Ionisation energy, electron affinity and band gap of films with (010) faces

The ionisation energy, electron affinity and band gap below are computed values. We got them with PBE0@PBE in GPAW 26.7.0, for 15 films with (010) faces. We didn't relax the structures in this step. They'd been relaxed with PBEsol before.

```
crystal,crystal structure,film,ionisation energy (eV),electron affinity (eV),band gap (eV)
Rb2K3Cl5(010),C2/m,8.0 Å,6.87,0.7,6.166
PbF2(010),Pnma,9.6 Å,7.52,1.3,6.263
BaSeO3(010),P2_1/m,8.5 Å,7.36,1.6,5.804
Zn2SeS(010),Cm,3.9 Å,7.29,2.5,4.758
MgGeN2(010),Pna2_1,13.3 Å,6.78,2.6,4.229
ZrHfO4(010),Pc,15.1 Å,8.62,2.6,6.064
LiGaS2(010),Pna2_1,3.9 Å,7.71,2.7,5.003
AlGa2N3(010),Immm,8.3 Å,5.64,2.8,2.811
GaAlAs2(010),Pmc2_1,20.8 Å,5.81,3.3,2.495
Al3GaP4(010),Cm,7.7 Å,6.60,3.4,3.248
MgZn3O4(010),Cm,6.5 Å,7.79,3.5,4.329
Ga5InAs6(010),Cm,12.2 Å,5.61,3.5,2.110
Ga5SbAs2P2(010),Cm,6.0 Å,5.75,4.3,1.474
SnSiO4(010),Cmmm,12.9 Å,9.00,5.0,4.012
GeSnO4(010),Cmmm,6.6 Å,9.45,5.9,3.599
```

Put the electron affinity next to the band gap. Mostly, when one goes up, the other goes down. The trend isn't perfect. Compare SnSiO4(010) with GaAlAs2(010). Electron affinity: 5.0 eV and 3.3 eV. Band gap: 4.012 eV and 2.495 eV. So SnSiO4(010) has the larger electron affinity, but its band gap is larger. Put MgZn3O4(010) and AlGa2N3(010) side by side as well. Electron affinity: 3.5 eV for MgZn3O4(010), 2.8 eV for AlGa2N3(010). So MgZn3O4(010) is the one with the larger electron affinity. Band gap: 4.329 eV for MgZn3O4(010), 2.811 eV for AlGa2N3(010). Here the band gap of MgZn3O4(010) is the larger one. For the band gap, the two ends are PbF2(010) at 6.263 eV and Ga5SbAs2P2(010) at 1.474 eV.